Table: band gaps of crystals of space group C2

This entry records the band gaps of 7 crystals of space group C2. The values came from PW91 calculations run in GPAW 26.7.0. Geometry: relaxed with PBE prior to the calculations recorded here. The column for mean atomic mass came from the chemical formula alone, not from any calculation.

| crystal | mean atomic mass (u) | band gap (eV) |
|---|---|---|
| Si2SnS6 | 40.80 | 1.401 |
| NaLiTaNbO6 | 39.98 | 3.851 |
| Si2SnSe6 | 72.08 | 0.740 |
| Au2BiAsO8 | 67.15 | 1.062 |
| ScGaN2 | 35.67 | 1.493 |
| Si2SnO6 | 30.10 | 3.259 |
| Zr3Hf5Si8 | 86.93 | 0.000 |

A higher mean atomic mass tended to go with a smaller band gap in this table. Against this tendency, the band gap of NaLiTaNbO6 (3.851 eV) was larger than that of ScGaN2 (1.493 eV), even though NaLiTaNbO6 had the higher mean atomic mass (39.98 u against 35.67 u). Mean band gap: 2.724 eV for the 3 crystals that contain oxygen, 0.909 eV for the others.